For 13 crystals that contain sulfur, we calculated the Fermi velocity and mean nearest-neighbour distance with r2SCAN, running GPAW. Here is what came out. The mean atomic mass needs no calculation, since the formula fixes it.

| crystal | structure | mean Fermi velocity (×10⁵ m/s) | mean atomic mass (u) | mean nearest-neighbour distance (Å) |
|---|---|---|---|---|
| Ti2SeS | Imm2 | 2.47 | 52 | 2.5246 |
| BeCuS2 | P-4m2 | 2.97 | 34 | 2.1457 |
| BeSnS2 | P-4m2 | 3.27 | 48 | 2.3080 |
| PbS | P4_2/mmc | 3.35 | 120 | 2.8251 |
| PdPtS2 | P-3m1 | 3.72 | 91 | 2.5121 |
| NbS | P6_3/mmc | 3.75 | 62 | 2.4011 |
| ZrS | NiAs type | 4.03 | 62 | 2.6408 |
| NbS | zinc blende | 4.08 | 62 | 2.3701 |
| CdSnS2 | P4/mmm | 6.90 | 74 | 2.8059 |
| InS | rock salt | 7.94 | 73 | 2.8136 |
| SbS | NiAs type | 8.84 | 77 | 2.8897 |
| LuS | rock salt | 9.72 | 104 | 2.6800 |
| InS | CsCl type | 11.29 | 73 | 2.9830 |

The Fermi velocity is highest for InS (CsCl type) and lowest for Ti2SeS, with values of 11.29 ×10⁵ m/s and 2.47 ×10⁵ m/s. On the whole, the mean nearest-neighbour distance follows the Fermi velocity upward, although some crystals may not fit the trend. The trend does not hold for NbS (zinc blende) compared with PbS. With 4.08 ×10⁵ m/s against 3.35 ×10⁵ m/s, NbS (zinc blende) has the higher Fermi velocity, but its mean nearest-neighbour distance of 2.3701 Å is smaller than that of PbS, which is 2.8251 Å.